## Formation energy, lattice parameter c, volume per atom and maximum atomic spin moment for a set of crystals of space group P-3c1 that contain oxygen

For 10 crystals of space group P-3c1 that contain oxygen, the formation energy, lattice parameter c, volume per atom and maximum atomic spin moment were calculated with PBE+U using VASP 6.6.1, and the results are collected in the table below.

| crystal | formation energy (eV/atom) | c (Å) | volume per atom (Å³) | max. spin moment of an atom (μB) |
|---|---|---|---|---|
| Mg2Nb2Ni2O9 | −2.597 | 14.11 | 11.02 | 1.79 |
| Ta2Mn2Fe2O9 | −2.531 | 14.29 | 11.87 | 4.59 |
| Ta2Zn2Co2O9 | −2.362 | 14.31 | 11.27 | 2.71 |
| Nb2Mn2Ni2O9 | −2.297 | 14.19 | 11.50 | 4.56 |
| Nb2Mn2Fe2O9 | −2.275 | 14.55 | 11.89 | 4.60 |
| Ta2Cd2Ni2O9 | −2.268 | 14.92 | 12.30 | 1.80 |
| BaFe2Ge2O8 | −2.188 | 16.54 | 17.20 | 4.24 |
| V2Mn2Fe2O9 | −2.093 | 14.13 | 10.91 | 4.56 |
| Cr4Tl2O9 | −1.851 | 14.29 | 11.77 | 2.98 |
| Mn2Ni2Ir2O9 | −1.381 | 14.09 | 10.86 | 4.26 |

As a general tendency, rather than a rule, the crystals with a larger lattice parameter c are also those with a larger volume per atom. Compared with Ta2Mn2Fe2O9, Ta2Zn2Co2O9 has the larger lattice parameter c (14.31 Å against 14.29 Å) and nevertheless the smaller volume per atom (11.27 Å³ against 11.87 Å³), contrary to the tendency. Of the crystals in the table, BaFe2Ge2O8 has the largest lattice parameter c (16.54 Å) and Mn2Ni2Ir2O9 the smallest (14.09 Å). In the sequence V2Mn2Fe2O9 14.13 Å, Nb2Mn2Fe2O9 14.55 Å, Ta2Mn2Fe2O9 14.29 Å, where only one element changes down a group, the lattice parameter c rises at some steps and falls at others.